Calculated density and formation energy of crystals that contain indium

The table lists the density and formation energy of 8 crystals that contain indium. All values were calculated with LDA in the unnamed code.

| crystal | structure | density (g/cm³) | formation energy (eV/atom) |
|---|---|---|---|
| In2Cu3Au3 | Amm2 | 13.489 | -0.055 |
| Ga2In2Sb3P | P-42m | 5.625 | -0.101 |
| Al3InN4 | Pm-3m | 5.574 | -0.941 |
| Al7In | R-3m | 3.690 | 0.060 |
| InAg4Sn2Sb | I4/mmm | 8.539 | 0.153 |
| MgZnIn4O8 | F-43m | 6.506 | -1.978 |
| InSb | zinc blende | 5.855 | -0.083 |
| Ga2InP3 | Cc | 4.540 | -0.337 |

For these crystals, the density and the formation energy appear unrelated. Of all crystals in the table, InAg4Sn2Sb has the highest formation energy, at 0.153 eV/atom. The lowest formation energy belongs to MgZnIn4O8, at -1.978 eV/atom.